The following substitution energy and maximum gap near the Fermi level of 8 point defects in crystals that contain silicon come from calculations I ran in VASP 6.6.1 with PBE.

| crystal | crystal structure | defect | substitution energy (eV) | max. gap near the Fermi level (eV) |
|---|---|---|---|---|
| Si3Ge3N8 | R-3m | Al-doped, cell of 28 atoms | −1.69 | 1.8 |
| TiSiC2 | P6_3mc | N-doped, cell of 32 atoms | −2.23 | 0.9 |
| Si5SnC6 | Cm | Bi-doped, cell of 48 atoms | 2.86 | 1.3 |
| Si2N2O | Cmc2_1 | F-doped, cell of 30 atoms | 3.74 | 3.8 |
| Al2SiO5 | Pnnm | Zn-doped, cell of 32 atoms | 6.06 | 4.4 |
| Si2PbC3 | Imm2 | Ga-doped, cell of 30 atoms | 1.95 | 0.7 |
| Si5GeN8 | I-4 | Ce-doped, cell of 28 atoms | 0.33 | 1.1 |
| Y2Si2O7 | C2/m | In-doped, cell of 44 atoms | 5.61 | 4.1 |

At the top end of substitution energy is Zn-doped Al2SiO5 with 6.06 eV. At the bottom end is N-doped TiSiC2 with −2.23 eV. I see a general tendency for substitution energy and maximum gap near the Fermi level to increase together. The tendency does not hold for Ga-doped Si2PbC3 and Al-doped Si3Ge3N8. Although Ga-doped Si2PbC3 has the higher substitution energy, 1.95 eV compared with −1.69 eV, its maximum gap near the Fermi level of 0.7 eV is smaller than the 1.8 eV of Al-doped Si3Ge3N8. Mean substitution energy: 5.14 eV for the 3 crystals that contain oxygen, 0.24 eV for the rest.

The defect energies are for neutral defects, with atoms exchanged with the pure elements.